Below are 10 films with (11-20) faces with their work function and density of states near the Fermi level. Each value was computed in GPAW 26.7.0 at the LDA level. Structures come from an earlier relaxation with r2SCAN.

```
crystal,crystal structure,film,work function (eV),DOS within 0.2 eV of the Fermi level (states/eV per atom)
TaNbC(11-20),P3m1,7.8 Å,3.8,0.6
ZrBeB(11-20),P-6m2,8.5 Å,4.0,0.5
ZrTi2(11-20),P-6m2,7.0 Å,4.4,2.0
HfBe2(11-20),P6/mmm,11.3 Å,4.4,0.9
HfB2(11-20),P6/mmm,4.7 Å,4.5,0.4
NbP(11-20),WC type,4.9 Å,4.7,1.0
PdTeSe(11-20),P3m1,9.8 Å,4.9,0.3
MoP(11-20),WC type,4.8 Å,5.0,0.4
TaB2(11-20),P6/mmm,9.3 Å,5.1,0.3
PtRu(11-20),WC type,8.2 Å,5.3,1.5
```

The 3 crystals that contain boron have a mean density of states near the Fermi level of 0.4 states/eV per atom. The rest average 1.0 states/eV per atom. In this set, the density of states near the Fermi level does not follow the work function.